Gap between filled and empty levels and defect formation energy across a set of point defects in crystals that contain tin

Here we look at 9 point defects in crystals that contain tin. For each one, the gap between filled and empty levels and defect formation energy were computed with PBEsol, using VASP 6.6.1, and the results are collected in the table.

| crystal | crystal structure | defect | gap between filled and empty levels (eV) | defect formation energy (eV) |
|---|---|---|---|---|
| SiGe4SnN8 | Pm | Cu interstitial, cell of 29 atoms | 0.000 | 2.306 |
| SnSiO4 | Cmmm | Si vacancy, +2% biaxial strain in the (001) plane, cell of 23 atoms | 0.000 | 13.508 |
| GeSnO4 | Cmmm | Li interstitial, cell of 25 atoms | 0.000 | −0.504 |
| Sn3PbO4 | – | Sn vacancy (site 1 of 2), sheet, cell of 31 atoms | 0.299 | 3.030 |
| K2Sn2O3 | I2_13 | O vacancy, cell of 27 atoms | 0.519 | 4.019 |
| Zn4SiSnO8 | I-4 | O interstitial, cell of 29 atoms | 1.237 | 1.591 |
| TiSnPb2O6 | P4mm | Sn-on-Pb antisite (12-fold site), cell of 30 atoms | 1.325 | 0.249 |
| HfZn2SnO6 | R3 | O vacancy (3-fold site), cell of 39 atoms | 2.091 | 4.384 |
| Si2GeSnO8 | Immm | O vacancy (next to 1 Ge, 1 Si and 1 Sn), cell of 35 atoms | 2.177 | 4.106 |

Of all the crystals listed, the Si vacancy in SnSiO4 has the highest defect formation energy and the Li interstitial in GeSnO4 the lowest defect formation energy, with 13.508 eV and −0.504 eV. It is worth checking whether defect formation energy and gap between filled and empty levels are related. In this table they show no clear connection.

The defect energies are for neutral defects, with atoms exchanged with the pure elements.